For 18 crystals of two elements, the elastic constant C13 and bulk modulus were calculated with r2SCAN+D3(BJ), using VASP 6.6.1, and are given in the following table.

| crystal | structure | C13 (GPa) | bulk modulus (GPa) |
|---|---|---|---|
| InN | wurtzite | 93.8 | 142.6 |
| HgF | I4/mmm | 56.2 | 55.5 |
| PdTe2 | CdI2 type | 41.5 | 63.6 |
| PdSe2 | CdI2 type | 39.0 | 61.9 |
| CdSe | P6_3/mmc | 36.2 | 57.2 |
| InAs | wurtzite | 31.5 | 59.4 |
| NiSe2 | P6_3mc | 28.9 | 59.8 |
| NiO2 | P6_3mc | 22.6 | 84.6 |
| LiBr | wurtzite | 16.9 | 22.8 |
| AuCl | P4_2/ncm | 16.2 | 20.4 |
| GeS2 | P4_2/nmc | 13.1 | 34.0 |
| TaSe2 | CdI2 type | 12.8 | 43.1 |
| HO | P4_12_12 | 12.8 | 27.1 |
| AuI | P4_2/ncm | 12.2 | 15.9 |
| NbSe2 | P6_3/mmc | 10.4 | 46.9 |
| CO2 | rutile | 9.7 | 10.7 |
| HS | P4_12_12 | 8.1 | 11.3 |
| Se2C | rutile | 5.5 | 5.5 |

- A higher bulk modulus goes, as a rule, with a higher elastic constant C13.
- Of NiO2 and HgF, it is NiO2 that has the higher bulk modulus (84.6 GPa, against 55.5 GPa for HgF). Its elastic constant C13, however, is lower: 22.6 GPa against 56.2 GPa.
- Of all crystals listed, InN has the highest elastic constant C13 (93.8 GPa) and Se2C the lowest (5.5 GPa).